# Data for crystals that contain silicon: calculated shear modulus, elastic constant C11 and elastic constant C13

We calculated the shear modulus, elastic constant C11 and elastic constant C13 of 14 crystals that contain silicon with MACE-MPA-0. The calculations were run in MACE, and the results are collected in the table below.

```
crystal      structure  shear modulus (GPa)  C11 (GPa)  C13 (GPa)
ZrTa2Si3         P-3m1                   81        221     102.65
TiSiO4            R-3m                   27        144      86.76
BaGaNi2Si         I4mm                   16        101      40.05
TiTa2SiC2         I4mm                   80        355     105.17
Zn3CdSiSnO8        R3m                   25        204     117.87
CoNi2IrSi8        R-3m                   48        229     145.38
CaSc2Si2O8       P-3c1                   27        120      60.60
Mn6Fe3Si2Ge      P-3m1                   71        257      41.89
ZrSiC2            P3m1                   28        205     109.05
Si4Ge             R-3m                   47        155      40.11
Si2Ge3Sn         I-4m2                   28        107      50.70
TaMo3Si4Ge4       I4mm                  137        412      82.60
Nb2Co2SiGe       P-4m2                   82        306     146.12
Cu4SiSnO8          I-4                   18        109      97.89
```

The elastic constant C11 ranges from 101 GPa for BaGaNi2Si to 412 GPa for TaMo3Si4Ge4. The shear modulus and the elastic constant C11 tend to go together here. Where the shear modulus is higher, the elastic constant C11 is mostly higher as well. Si2Ge3Sn and Zn3CdSiSnO8 show an exception. The shear modulus is higher for Si2Ge3Sn (28 GPa, against 25 GPa for Zn3CdSiSnO8), yet the elastic constant C11 of Si2Ge3Sn is lower: 107 GPa against 204 GPa. Of the crystals listed, 3 contain tantalum. Their mean elastic constant C11 is 329 GPa, while that of the others is 176 GPa. Although the shear modulus of ZrTa2Si3 (81 GPa) is close to that of TiTa2SiC2 (80 GPa), their elastic constants C11 are well apart, at 221 GPa and 355 GPa.